Table of elastic constant C33, Poisson's ratio and elastic constant C44 for crystals of space group R-3m

For 9 crystals of space group R-3m, the elastic constant C33, Poisson's ratio and elastic constant C44 below were calculated with PBEsol in VASP 6.6.1.

| crystal | C33 (GPa) | Poisson's ratio | C44 (GPa) |
|---|---|---|---|
| V2AlC | 328.26 | 0.3127 | 34 |
| MgAl3Si8 | 126.96 | 0.2458 | 40 |
| Sr2PBr | 46.90 | 0.2434 | 20 |
| Lu2C | 127.81 | 0.2715 | 21 |
| ZrGeO4 | 211.64 | 0.3678 | 184 |
| Ni3Pb2Se2 | 116.10 | 0.3285 | 38 |
| RbInSe2 | 67.94 | 0.2889 | 20 |
| KCoO2 | 252.91 | 0.2535 | 71 |
| BaSnF6 | 111.55 | 0.3196 | 17 |

Knowing the elastic constant C33 of a crystal in this table says little about its Poisson's ratio. The Poisson's ratio is highest for ZrGeO4 (0.3678) and lowest for Sr2PBr (0.2434).